**Crystals that contain phosphorus: minimum direct gaps**

Below you will find 8 crystals that contain phosphorus. Their minimum direct gaps were computed with PBEsol in CP2K. We did not relax the structures with the same method. They had already been relaxed with LDA. Unlike the other columns, the mean atomic mass is taken from the formula and not from the calculations.

| crystal | minimum direct gap (eV) | mean atomic mass (u) |
|---|---|---|
| Al3GaAsP3 (R3m) | 1.672 | 39.81 |
| Al2Ga3P5 (Cm) | 1.890 | 41.80 |
| Al3As2P (I-4m2) | 1.691 | 43.63 |
| AlGa4P5 (R3m) | 1.765 | 46.07 |
| GaP (wurtzite) | 1.316 | 50.35 |
| Al2Ga2As3P (R3m) | 1.170 | 56.14 |
| AlGa4As3P2 (R3m) | 0.918 | 59.26 |
| Ga2AsP (P3m1) | 0.643 | 61.34 |

The minimum direct gap ranges from 0.643 eV for Ga2AsP up to 1.890 eV for Al2Ga3P5. If you compare pairs of crystals, the one with the larger minimum direct gap mostly has the lower mean atomic mass.

Not every pair follows this. For AlGa4P5 the minimum direct gap is 1.765 eV and the mean atomic mass is 46.07 u. For Al3GaAsP3 they are 1.672 eV and 39.81 u. So the larger minimum direct gap here comes with the higher mean atomic mass. Crystals that contain arsenic (5 of them) have a mean minimum direct gap of 1.219 eV, whereas the other crystals average 1.657 eV.